# Lattice parameter a and minimum direct gap of crystals of space group Pmm2 that contain nitrogen from calculation

Using VASP 6.6.1 with r2SCAN+rVV10, the lattice parameter a and minimum direct gap were calculated for 7 crystals of space group Pmm2 that contain nitrogen, and the table below presents them side by side. The column for mean atomic mass stands apart from the rest, because it is determined by the formula rather than obtained from the calculations.

| crystal | mean atomic mass (u) | a (Å) | minimum direct gap (eV) |
|---|---|---|---|
| AlB3N4 | 14.4 | 2.6340 | 3.4 |
| AlBN2 | 16.5 | 2.7540 | 3.3 |
| ScBN2 | 20.9 | 2.7668 | 1.1 |
| GaBN2 | 27.1 | 2.7759 | 2.6 |
| InBN2 | 38.4 | 2.8554 | 0.5 |
| ZrTiN2Cl2 | 39.7 | 3.4001 | 1.3 |
| ZrTiI2N2 | 70.2 | 3.6402 | 0.8 |

Here the mean atomic mass and the lattice parameter a rank the crystals identically: whichever property we sort by, the sequence is the same. ZrTiI2N2 stands out with a lattice parameter a of 3.6402 Å, the largest in the table, while the lattice parameter a of AlB3N4, at 2.6340 Å, is the smallest. Going down a group for one element while keeping the rest fixed, as in AlBN2 2.7540 Å, GaBN2 2.7759 Å, InBN2 2.8554 Å, the lattice parameter a increases steadily.